## Calculated minimum direct gaps for crystals of space group Pm that contain selenium

For 9 crystals of space group Pm that contain selenium I calculated the minimum direct gaps with LDA, using GPAW 26.7.0, and collected the results in the table below. The crystal structures were relaxed beforehand with rev-vdW-DF2, not with the method used for these values. Keep in mind that the mean atomic mass comes from the formula, not from the calculations.

```
crystal       minimum direct gap (eV)  mean atomic mass (u)
W2Mo2TeSe7                       1.17                 103.3
W3MoTe4Se4                       0.89                 122.8
WMo3Te4Se4                       0.89                 108.2
Mo4Te6SeS                        0.80                 105.0
Sn4Te2SeS                        0.63                 105.1
ZrPtSe2S2                        0.54                  84.7
GeSnTeSe                         0.53                  99.5
Ge2Sn2TeSeS2                     0.51                  81.7
Ga4In4Se7S                       0.27                  82.7
```

Of all the entries, Ga4In4Se7S has the smallest minimum direct gap (0.27 eV), while W2Mo2TeSe7 has the largest (1.17 eV). Minimum direct gap and mean atomic mass broadly move in the same direction in this set: a larger minimum direct gap tends to come with a higher mean atomic mass. For W2Mo2TeSe7 and Sn4Te2SeS, the minimum direct gap is 1.17 eV and 0.63 eV, and the mean atomic mass is 103.3 u and 105.1 u. Here the crystal with the larger minimum direct gap has the lower mean atomic mass, against the tendency. The 4 crystals that contain molybdenum have a mean minimum direct gap of 0.94 eV, and the rest have a mean of 0.50 eV.